Densities of states near the Fermi level for a set of crystals that contain silicon

The 16 crystals that contain silicon in the table are listed with their densities of states near the Fermi level. These were obtained from calculations with r2SCAN in GPAW. The structures used here are those relaxed with PBEsol. The mean atomic mass is not a calculated result. It follows from the formula.

```
crystal     structure  DOS within 0.2 eV of the Fermi level (states/eV per atom)  mean atomic mass (u)
Si2C             P3m1                                                       0.18                    23
ZnSiB2C        Pmn2_1                                                       0.10                    25
CoCuSi4          R-3m                                                       0.25                    39
Ti3NiSi4           Pm                                                       0.44                    39
Mn2CrSi       Heusler                                                       0.59                    47
SiGe        NiAs type                                                       0.33                    50
Si2Ge2SnC        P3m1                                                       0.26                    55
MoSi            P2_13                                                       0.63                    62
MoSiGe           I4mm                                                       0.09                    66
TaCoNiSi2       I-4m2                                                       0.59                    71
Ta2MoSi5Ge         Cm                                                       0.22                    75
TaSi2          P6_222                                                       0.34                    79
TaSiGe         P3_212                                                       0.35                    94
PtSi             Pnma                                                       0.22                   112
LaIr3Si2       P6/mmm                                                       0.30                   129
Pt4SiGe         P-6m2                                                       0.42                   147
```

The mean atomic mass does not follow the density of states near the Fermi level in any evident way in this table. The density of states near the Fermi level ranges from 0.09 states/eV per atom for MoSiGe to 0.63 states/eV per atom for MoSi. The 3 crystals that contain carbon have a mean density of states near the Fermi level of 0.18 states/eV per atom. The others have a mean of 0.37 states/eV per atom. Whether every crystal listed here can be made is not determined by these calculations, and some are known only as calculated structures.